The table below lists the density, formation energy and volume per atom of 13 crystals that contain carbon, all calculated with PBEsol in the unnamed plane-wave code.

\begin{tabular}{lrrr}
\hline
crystal & density (g/cm³) & formation energy (eV/atom) & volume per atom (Å³) \\
\hline
HfNb4C5 (R-3m) & 9.02 & -0.7198 & 11.2 \\
TiMoC (P3m1) & 7.02 & -0.5186 & 12.3 \\
ZrHfSiC (Pmc2\_1) & 9.13 & -0.4955 & 14.1 \\
Ta3W3C5 (Cm) & 15.41 & -0.3123 & 11.3 \\
Ta2NbC3 (R32) & 12.00 & -0.2407 & 11.3 \\
Mg2MnNi4RhC2 (I4/mmm) & 6.90 & -0.1632 & 11.2 \\
ZnCdC2N4 (P-3m1) & 4.57 & 0.0391 & 11.7 \\
CaZrC4 (P2/m) & 4.02 & 0.0744 & 12.4 \\
HfMoSi2C4 (P3m1) & 6.49 & 0.0904 & 12.1 \\
ZnC6 (P6/mmm) & 2.15 & 0.1858 & 15.2 \\
Ge7C (P3m1) & 5.39 & 0.3399 & 20.0 \\
Si3Ge3Sn2C2 (R3m) & 4.93 & 0.4705 & 19.0 \\
SnPbC2 (P3m1) & 8.52 & 1.1134 & 17.1 \\
\hline
\end{tabular}

Sorting the crystals by volume per atom reveals a general tendency for the formation energy to be higher where the volume per atom is larger. A counterexample is provided by TiMoC, whose volume per atom of 12.3 Å³ is larger than the 11.2 Å³ of Mg2MnNi4RhC2, while its formation energy of -0.5186 eV/atom is lower than that of Mg2MnNi4RhC2, which is -0.1632 eV/atom.